# Results for films that contain oxygen, ionisation energy, electron affinity and minimum direct gap

With revTPSS in VASP 6.6.1, the ionisation energy, electron affinity and minimum direct gap were calculated for 8 films that contain oxygen. The results are listed in the table. For the structures, an earlier relaxation with r2SCAN was used.

```
crystal       crystal structure    film  ionisation energy (eV)  electron affinity (eV)  minimum direct gap (eV)
Sr2PdO3(010)               Immm   8.0 Å                    3.21                    2.98                    0.229
TaRhO4(110)              I4_1md   4.7 Å                    7.17                    6.13                    1.259
HfSnO4(110)              I4_1md   9.7 Å                    7.80                    5.22                    2.614
ScTaO4(010)                 P-1   5.1 Å                    3.75                    1.06                    2.689
Al2O3(001)                 C2/m  10.9 Å                    6.56                    3.54                    3.020
MgSiO3(0001)                R-3   4.6 Å                    4.30                    0.97                    3.504
YOF(100)                 P4/nmm   9.5 Å                    4.81                    1.00                    4.346
Y2Si2O7(010)             P2_1/c  16.2 Å                    6.41                    1.94                    4.462
```

Of all entries, the electron affinity of TaRhO4(110) is largest (6.13 eV). That of MgSiO3(0001) is smallest (0.97 eV). In most cases, a larger electron affinity goes with a higher ionisation energy. Exceptions may occur. Against this tendency, the ionisation energy of Sr2PdO3(010) (3.21 eV) is lower than that of YOF(100) (4.81 eV), although Sr2PdO3(010) has a larger electron affinity (2.98 eV against 1.00 eV).